**Values of elastic constant C11, mean nearest-neighbour distance and elastic constant C44 in crystals that contain rubidium**

Below are 10 crystals that contain rubidium with their elastic constant C11, mean nearest-neighbour distance and elastic constant C44, each calculated with PET-OMAD-S using UPET 0.3.1.

| crystal | C11 (GPa) | mean nearest-neighbour distance (Å) | C44 (GPa) |
|---|---|---|---|
| RbSnI3 (cubic perovskite) | 41.5 | 3.308 | 2 |
| RbInTe2 (I4/mcm) | 21.3 | 3.038 | 9 |
| RbHgBr3 (cubic perovskite) | 44.6 | 2.983 | 7 |
| Rb4HgP2 (R-3m) | 26.2 | 2.972 | 4 |
| RbScSe2 (R-3m) | 75.3 | 2.877 | 27 |
| Rb4TiSe4 (P-43m) | 30.5 | 2.845 | 6 |
| RbInS2 (I-42d) | 61.8 | 2.665 | 9 |
| Rb2PtCl4 (P4/mmm) | 23.3 | 2.594 | 8 |
| Rb2TaNbO6 (Fm-3m) | 388.4 | 2.178 | 99 |
| RbW2O6 (Fm-3m) | 514.9 | 2.032 | 95 |

A higher elastic constant C44 generally goes along with a smaller mean nearest-neighbour distance in this table, although the trend is not strict. Against the trend, the mean nearest-neighbour distance of RbInTe2 is larger than that of Rb4TiSe4, 3.038 Å against 2.845 Å, although its elastic constant C44 is higher, 9 GPa against 6 GPa. The table places Rb2TaNbO6 at the top in elastic constant C44 with 99 GPa and RbSnI3 at the bottom with 2 GPa.